## Calculated formation energy, minimum direct gap and volume per atom of crystals of space group R3m

Table 1 gives calculated values of formation energy, minimum direct gap and volume per atom for 13 crystals of space group R3m. The calculations used LDA and were run in SIESTA. The column of mean atomic masses is derived from the formulas, not from the calculations.

| crystal | mean atomic mass (u) | formation energy (eV/atom) | minimum direct gap (eV) | volume per atom (Å³) |
|---|---|---|---|---|
| Bi4Te3S3 | 131.49 | -0.385 | 0.16 | 28.682 |
| InCdPS | 72.57 | -0.452 | 0.79 | 24.627 |
| GaSe | 74.35 | -0.567 | 0.71 | 23.813 |
| Na2Li2TeSe | 44.41 | -1.068 | 2.18 | 23.781 |
| AlInP2 | 50.94 | -0.380 | 1.68 | 22.581 |
| Si6GeSn | 44.98 | 0.067 | 0.19 | 21.680 |
| Al3Ga2AsP4 | 41.92 | -0.494 | 1.61 | 20.574 |
| MgZn2S3 | 41.87 | -1.038 | 2.52 | 20.129 |
| Al3B2As3P2 | 38.93 | -0.185 | 0.61 | 17.863 |
| Ti2BrN2Cl | 39.85 | -2.027 | 1.13 | 14.746 |
| AlIn4N5 | 55.63 | -0.566 | 0.17 | 14.276 |
| LiAlNCl | 20.84 | -1.723 | 4.25 | 11.728 |
| MgZnO2 | 30.42 | -2.440 | 1.88 | 11.538 |

In most cases, a larger volume per atom goes with a higher mean atomic mass. The trend does not hold for Al3Ga2AsP4 relative to AlIn4N5. The volume per atom is larger for Al3Ga2AsP4 (20.574 Å³) than for AlIn4N5 (14.276 Å³). The mean atomic mass of Al3Ga2AsP4 (41.92 u) is nonetheless lower than that of AlIn4N5 (55.63 u). The volume per atom ranges from 11.538 Å³ for MgZnO2 to 28.682 Å³ for Bi4Te3S3. A mean volume per atom of 13.583 Å³ is found for the 3 crystals that contain nitrogen. The other crystals give a mean of 21.527 Å³.